This entry collects lattice parameter c and volume per atom for 8 crystals of the WC type. The values come from PBEsol calculations carried out in VASP.

```
crystal  c (Å)  volume per atom (Å³)
SiC      2.556                 8.969
TiCo     3.758                12.942
NiMo     4.243                12.987
InN      2.913                13.044
AlRh     3.832                13.848
ZnAl     4.618                15.454
ZrTi     4.857                19.651
MgCd     4.719                21.032
```

On the whole, the lattice parameter c tends to be larger where the volume per atom is larger. InN does not follow this pattern: its volume per atom is larger than that of TiCo (13.044 Å³ against 12.942 Å³), yet its lattice parameter c is smaller (2.913 Å against 3.758 Å). ZrTi has the largest lattice parameter c in the table, at 4.857 Å, while SiC has the smallest, at 2.556 Å.